## Young's modulus, density, c-axis product of resistivity and mean free path and elastic constant C11 across a set of crystals of space group P4mm

We have now calculated the Young's modulus, density, c-axis product of resistivity and mean free path and elastic constant C11 for 19 crystals of space group P4mm, using PBEsol in the unnamed code, and the results are collected in the table.

\begin{tabular}{lrrrr}
\hline
crystal & Young's modulus (GPa) & density (g/cm³) & c-axis product of resistivity and mean free path (×10⁻¹⁶ Ω m²) & C11 (GPa) \\
\hline
NbWSi3Ge & 378 & 8.4 & 62.87 & 327 \\
ZrTaNbRu3 & 193 & 11.6 & 7.91 & 363 \\
NbCuRhRu & 240 & 10.7 & 23.61 & 321 \\
TiNbAlW & 199 & 9.0 & 28.04 & 274 \\
TaAlCoCu & 225 & 10.5 & 28.34 & 270 \\
TiTaMo2 & 211 & 10.9 & 7.10 & 348 \\
Al3NiAgIr & 180 & 8.9 & 12.70 & 274 \\
NbAlPtRu & 237 & 11.8 & 10.22 & 326 \\
AlRhRuW & 342 & 12.5 & 8.93 & 474 \\
Al3NiPtRu & 234 & 9.2 & 32.22 & 268 \\
TaAl3Rh2 & 195 & 9.0 & 19.04 & 242 \\
NiCu2Ag & 127 & 9.8 & 9.60 & 225 \\
IrRuSiGe & 171 & 12.2 & 9.88 & 412 \\
TiTaRhRu & 235 & 12.1 & 7.04 & 404 \\
TiMoGe2 & 232 & 7.9 & 32.43 & 260 \\
TaAlNiIr & 291 & 13.9 & 14.49 & 372 \\
PtRhMo2 & 276 & 13.8 & 17.47 & 522 \\
ZrAlCuAg & 114 & 7.5 & 9.31 & 145 \\
TiTaAlRu & 173 & 9.5 & 20.62 & 315 \\
\hline
\end{tabular}

None of the other crystals reaches the elastic constant C11 of PtRhMo2, which is 522 GPa, and none goes below that of ZrAlCuAg, which is 145 GPa. On the whole, the elastic constant C11 follows the density upward, although some crystals may not fit the trend. A case that breaks the pattern is TaAlCoCu next to NbWSi3Ge. Its density is higher, 10.5 g/cm³ compared with 8.4 g/cm³, and still its elastic constant C11 is lower, 270 GPa compared with 327 GPa. The 3 crystals that contain silver have a mean elastic constant C11 of 215 GPa, compared with 344 GPa for the rest.